Table entries give the mean nearest-neighbour distance and surface energy for 12 films that contain nickel. These values come from EAM calculations carried out in LAMMPS 22 Jul 2025.

```
crystal,crystal structure,film,mean nearest-neighbour distance (Å),surface energy (J/m²)
Co4NiPt2(100),C2/m,8.5 Å,2.497,2.433
FeNi(100),C2/m,4.1 Å,2.470,1.555
TaNi2(110),I4/mmm,11.2 Å,2.469,2.043
FeNi3(100),Pmmn,8.0 Å,2.428,1.572
NiAg3(111),Cu3Au type,11.3 Å,2.749,1.012
Fe3Ni2(100),C2/m,11.6 Å,2.396,1.943
FeNiPt(11-20),P3m1,6.6 Å,2.497,2.465
NiCu(001),P4/nmm,7.0 Å,2.519,2.239
NiPd(11-20),R-3m,5.3 Å,2.517,1.765
CoNiPt(010),Imm2,7.3 Å,2.513,2.404
FeCoNi(11-20),P3m1,6.1 Å,2.462,2.029
ZrNi(001),Cmcm,10.1 Å,2.625,2.030
```

- The mean nearest-neighbour distance ranges from 2.396 Å for Fe3Ni2(100) to 2.749 Å for NiAg3(111).
- No clear trend connects the mean nearest-neighbour distance with the surface energy here.
- With mean nearest-neighbour distances of 2.517 Å and 2.513 Å, NiPd(11-20) and CoNiPt(010) are close in mean nearest-neighbour distance. In surface energy they are far apart, at 1.765 J/m² and 2.404 J/m².